Computed defect formation energy, maximum shift of a host atom and outward shift of the neighbours for point defects in crystals that contain indium

We calculated the defect formation energy, maximum shift of a host atom and outward shift of the neighbours of 12 point defects in crystals that contain indium with rev-vdW-DF2, using VASP, and the results are given below.

| crystal | crystal structure | defect | defect formation energy (eV) | max. shift of a host atom (Å) | mean outward shift of neighbours (Å) |
|---|---|---|---|---|---|
| GaIn3Se2S2 | R3m | Ga vacancy, +2.4% biaxial strain in the (0001) plane, cell of 31 atoms | 2.170 | 1.229 | 0.30 |
| InGe2SbSe5 | P3m1 | Se vacancy (site 1 of 5), cell of 35 atoms | 1.574 | 0.401 | 0.19 |
| In4Se3S | P3m1 | In vacancy (site 4 of 4), cell of 31 atoms | 2.628 | 1.185 | 0.04 |
| In2SeS | P-3m1 | In-on-S antisite, cell of 32 atoms | 2.822 | 0.215 | 0.00 |
| Ga3InS4 | P3m1 | Ga vacancy (site 2 of 3), cell of 31 atoms | 3.256 | 0.689 | -0.01 |
| MgIn2Se4 | R-3m | Mg-on-In antisite, cell of 28 atoms | -0.618 | 0.073 | -0.05 |
| ZnIn2S4 | R3m | Zn-on-In antisite (4-fold site), cell of 28 atoms | -0.083 | 0.209 | -0.14 |
| GaInS2 | P6_3mc | Ga-on-In antisite, cell of 32 atoms | -0.379 | 0.182 | -0.15 |
| In2TeSe | P3m1 | Se vacancy (site 1 of 2), cell of 31 atoms | 2.444 | 0.259 | -0.26 |
| GaInSe2 | P3m1 | Se vacancy (site 1 of 6), cell of 35 atoms | 2.954 | 0.294 | -0.29 |
| Ga7InTe3Se5 | P3m1 | Te vacancy (site 3 of 3), cell of 47 atoms | 0.497 | 0.450 | -0.42 |
| InSe | P6_3/mmc | In vacancy, cell of 31 atoms | 1.451 | 1.351 | -0.74 |

In this set, the outward shift of the neighbours did not follow the defect formation energy in any recognisable pattern. Energies were computed for neutral defects, with the pure elements as the reference for exchanged atoms.